Calculated values of distance to the site's neighbours, change in volume per atom and maximum gap near the Fermi level for 7 point defects in crystals that contain silicon follow. Method: PBE, program: VASP.

| crystal | crystal structure | defect | mean distance to neighbours (Å) | change in volume (%) | max. gap near the Fermi level (eV) |
|---|---|---|---|---|---|
| Si | diamond | 6.25% Al | 2.424 | 1.7 | 0.37 |
| Zr2SiGeO8 | I-4 | Hf-doped, cell of 24 atoms | 2.214 | −0.5 | 4.01 |
| SiGeSn2O8 | Cmm2 | Sb-doped, cell of 24 atoms | 2.093 | 1.7 | 0.45 |
| Ge2SiN4 | I-42d | In-doped, cell of 28 atoms | 2.090 | 4.9 | 1.80 |
| Ti5SiN8 | I-4 | Sb-doped, cell of 28 atoms | 2.063 | 2.4 | 1.15 |
| Sc2Si2O7 | C2/m | Sb-doped, cell of 33 atoms | 1.979 | 3.0 | 1.99 |
| SiGe2Sn3N8 | Pm | 6.25% C | 1.949 | 0.8 | 0.60 |

Knowing the distance to the site's neighbours of an entry says little about its maximum gap near the Fermi level in this table. The maximum gap near the Fermi level ranges from 0.37 eV for Si with 6.25% Al to 4.01 eV for Hf-doped Zr2SiGeO8. Mean maximum gap near the Fermi level: 2.15 eV for the 3 entries that contain oxygen, 0.98 eV for the rest.